Films with (001) faces and their computed maximum atomic spin moment and ionisation energy

Below are maximum atomic spin moment and ionisation energy of 8 films with (001) faces. They come from r2SCAN calculations run in VASP 6.6.1. These calculations start from structures already relaxed with PBEsol.

```json
[
  {"crystal": "RbFeS2(001)", "crystal structure": "C2/c", "film": "9.5 Å", "max. spin moment of an atom (μB)": 2.21, "ionisation energy (eV)": 4.8},
  {"crystal": "VO2(001)", "crystal structure": "P4_2/mnm", "film": "4.2 Å", "max. spin moment of an atom (μB)": 0.88, "ionisation energy (eV)": 5.1},
  {"crystal": "Ba2CuP2O8(001)", "crystal structure": "–", "film": "13 Å, O at the surface", "max. spin moment of an atom (μB)": 0.67, "ionisation energy (eV)": 5.6},
  {"crystal": "MnWO4(001)", "crystal structure": "P2/c", "film": "10.0 Å", "max. spin moment of an atom (μB)": 4.46, "ionisation energy (eV)": 5.6},
  {"crystal": "Ba2CuP2Se2O6(001)", "crystal structure": "–", "film": "13 Å, Se at the surface", "max. spin moment of an atom (μB)": 0.49, "ionisation energy (eV)": 6.1},
  {"crystal": "CrO2(001)", "crystal structure": "–", "film": "7 Å, O at the surface", "max. spin moment of an atom (μB)": 2.77, "ionisation energy (eV)": 6.4},
  {"crystal": "Ba2CuP2S2O6(001)", "crystal structure": "–", "film": "13 Å, S at the surface", "max. spin moment of an atom (μB)": 0.62, "ionisation energy (eV)": 6.7},
  {"crystal": "NiWO4(001)", "crystal structure": "P2/c", "film": "7.4 Å", "max. spin moment of an atom (μB)": 1.66, "ionisation energy (eV)": 6.9}
]
```

Between the ionisation energy and the maximum atomic spin moment, this table shows no clear connection. The ionisation energy ranges from 4.8 eV for RbFeS2(001) to 6.9 eV for NiWO4(001).